**Calculated mean nearest-neighbour distance, density and formation energy of crystals that contain aluminium**

The table below lists the mean nearest-neighbour distance, density and formation energy of 17 crystals that contain aluminium, calculated with PBE in SIESTA 5.4.2. The mean atomic mass is not a calculated result but follows directly from the chemical formula.

| crystal | structure | mean nearest-neighbour distance (Å) | mean atomic mass (u) | density (g/cm³) | formation energy (eV/atom) |
|---|---|---|---|---|---|
| LiAl2Cu | P-3m1 | 2.4993 | 31.11 | 2.666 | 0.06 |
| Al2GaAsP2 | Imm2 | 2.4116 | 43.43 | 3.265 | -0.53 |
| AlSbAsP | Pmm2 | 2.5622 | 63.66 | 3.963 | -0.11 |
| Al3In2Sb2P3 | Cm | 2.5049 | 64.70 | 3.998 | -0.29 |
| ScAl2BSb4 | P3m1 | 2.5755 | 74.60 | 4.308 | 0.06 |
| Al5In3Sb4P2N2 | Cm | 2.3146 | 66.02 | 4.597 | -0.17 |
| AlGa2Sb2As | Imm2 | 2.6179 | 80.81 | 4.745 | -0.23 |
| AlGa5Sb6 | Cm | 2.7053 | 92.18 | 5.015 | -0.17 |
| AlGaSe3 | R3c | 2.5694 | 66.72 | 5.021 | -0.64 |
| AlCo2CuO4 | C2/m | 1.9051 | 34.05 | 5.491 | -1.01 |
| LuMgAlO4 | I4mm | 1.8833 | 41.46 | 6.141 | -2.43 |
| Zr2AlN3 | I4/mmm | 2.1380 | 41.91 | 6.191 | -1.61 |
| AlNiAg | R3m | 2.5337 | 64.52 | 7.269 | -0.08 |
| AlInNiCu | I4/mmm | 2.6439 | 66.01 | 7.547 | -0.11 |
| Al5PtW2 | P4/mmm | 2.7379 | 87.21 | 9.378 | -0.15 |
| AlPtIrAs | Pmn2_1 | 2.5482 | 122.30 | 12.452 | -0.50 |
| AlPt | CsCl type | 2.6777 | 111.03 | 12.475 | -0.98 |

As a rule, though with some exceptions, the mean nearest-neighbour distance is larger for crystals whose mean atomic mass is higher. The tendency does not hold for AlPtIrAs and AlInNiCu: AlPtIrAs has the higher mean atomic mass of the two, 122.30 u against 66.01 u, but its mean nearest-neighbour distance, 2.5482 Å, is smaller than that of AlInNiCu, 2.6439 Å. Of the crystals listed, Al5PtW2 has the largest mean nearest-neighbour distance, at 2.7379 Å, and LuMgAlO4 has the smallest, at 1.8833 Å.